# Results for crystals that contain oxygen: minimum optical phonon frequency, transverse speed of sound and longitudinal speed of sound

We look at 9 crystals that contain oxygen in this table. The minimum optical phonon frequency, transverse speed of sound and longitudinal speed of sound were calculated with MACE-MPA-0+D3(BJ), using MACE.

| crystal | structure | min. optical phonon at Γ (cm⁻¹) | transverse speed of sound (km/s) | longitudinal speed of sound (km/s) |
|---|---|---|---|---|
| SiCO4 | F-43m | −209 | 5.722 | 11.41 |
| MgTiO3 | cubic perovskite | −216 | 4.539 | 8.72 |
| AlInO3 | R-3 | 140 | 3.923 | 7.33 |
| ScGa2InO6 | P-3m1 | 95 | 3.642 | 6.92 |
| LaSc2GaO6 | R3 | 119 | 3.502 | 6.72 |
| Ce2TiO6 | P-3m1 | −149 | 3.251 | 6.67 |
| CsScHf2O6 | Amm2 | 87 | 2.896 | 5.45 |
| ZnSnO3 | P2/c | 51 | 2.454 | 5.24 |
| MgZn3Cd2O6 | Cm | 51 | 2.245 | 5.24 |

Of all crystals here, AlInO3 has the highest minimum optical phonon frequency: 140 cm⁻¹. MgTiO3 has the lowest minimum optical phonon frequency: −216 cm⁻¹. Knowing the minimum optical phonon frequency of a crystal in this table does not tell you much about its longitudinal speed of sound. How should we read a negative phonon frequency? By convention it marks an imaginary frequency. So a negative entry in this table means the structure is unstable in its present form.